Calculated density, mean nearest-neighbour distance and formation energy, crystals of space group R3m

Below are density, mean nearest-neighbour distance and formation energy for 7 crystals of space group R3m. All numbers come from our own PBEsol calculations in the unnamed code.

```
crystal    density (g/cm³)  mean nearest-neighbour distance (Å)  formation energy (eV/atom)
AlGa4P2N3            4.742                                2.032                       -0.42
AsP                  4.801                                2.427                        0.03
AlSbO3               5.801                                1.898                       -2.13
TaWMoC2             13.612                                2.134                       -0.17
NbVSiC               6.048                                2.204                       -0.47
In5As2PN2            5.887                                2.353                        0.08
TiNbCo8W2           11.443                                2.434                       -0.14
```

The table shows the formation energy mostly following the mean nearest-neighbour distance: larger mean nearest-neighbour distance, higher formation energy. Not every pair follows the pattern. For TiNbCo8W2 and In5As2PN2, the mean nearest-neighbour distances are 2.434 Å and 2.353 Å, so TiNbCo8W2 has the larger mean nearest-neighbour distance, yet the formation energies are -0.14 eV/atom and 0.08 eV/atom, and the formation energy of TiNbCo8W2 is the lower one.